Below, 12 point defects in crystals that contain aluminium are compared by their density of states near the Fermi level and defect formation energy, each calculated with r2SCAN as implemented in GPAW.

```
crystal    crystal structure                                      defect  DOS within 0.4 eV of the Fermi level (states/eV per atom)  defect formation energy (eV)
AlRh3               P6_3/mmc                Rh vacancy, cell of 23 atoms                                                      0.901                           1.6
TiAl3                   Cmmm         Al-on-Ti antisite, cell of 36 atoms                                                      0.499                           1.5
AlAs               rock salt         As-on-Al antisite, cell of 54 atoms                                                      0.328                           1.6
Al7Cu                   C2/m  Al vacancy (site 4 of 4), cell of 31 atoms                                                      0.358                           0.7
Al2Au           antifluorite                Au vacancy, cell of 23 atoms                                                      0.296                           3.3
Al5Co2              P6_3/mmc           Co interstitial, cell of 29 atoms                                                      0.358                           0.9
TiV3Al2C2               P3m1         Al-on-Ti antisite, cell of 32 atoms                                                      0.475                           1.7
NbAlRu2              Heusler                Ru vacancy, cell of 31 atoms                                                      0.298                           2.8
MgAl2Cu                 Cmcm            H interstitial, cell of 33 atoms                                                      0.239                           0.5
Al4CuPt                 R-3m           Cu interstitial, cell of 25 atoms                                                      0.306                          −0.2
LiAlAg2              Heusler                Ag vacancy, cell of 31 atoms                                                      0.275                           0.8
TiAl6W                  Cmmm  Al vacancy (site 3 of 3), cell of 31 atoms                                                      0.340                           1.7
```

At one end of the range sits the Rh vacancy in AlRh3, with a density of states near the Fermi level of 0.901 states/eV per atom. At the other end is the H interstitial in MgAl2Cu, with 0.239 states/eV per atom. We find no consistent pattern linking the density of states near the Fermi level to the defect formation energy in this table.

Each defect is treated as neutral, and its energy is for atoms exchanged with the pure elements.